Calculations with PBEsol in Quantum ESPRESSO give the mean nearest-neighbour distance and maximum atomic spin moment of 8 films with (010) faces. The table collects the results.

| crystal | crystal structure | film | mean nearest-neighbour distance (Å) | max. spin moment of an atom (μB) |
|---|---|---|---|---|
| FeNiB(010) | Ima2 | 7.5 Å | 2.03 | 2.48 |
| NiCuRu(010) | Imm2 | 7.2 Å | 2.48 | 0.61 |
| SrFeCuO3(010) | Amm2 | 3.9 Å | 1.93 | 2.70 |
| Fe3Co(010) | Cmmm | 4.0 Å | 2.36 | 2.68 |
| NbVO4(010) | Pmma | 7.8 Å | 1.84 | 1.16 |
| CrPbO4(010) | Cmmm | 10.1 Å | 1.95 | 1.72 |
| MnFeCo2(010) | – | 8 Å, Mn at the surface | 2.37 | 3.10 |
| BaNiF4(010) | Cmc2_1 | 21.6 Å | 2.08 | 1.64 |

At the top of the range lies NiCuRu(010), with a mean nearest-neighbour distance of 2.48 Å. At the bottom lies NbVO4(010), with 1.84 Å. Here the maximum atomic spin moment does not follow the mean nearest-neighbour distance in any clear way.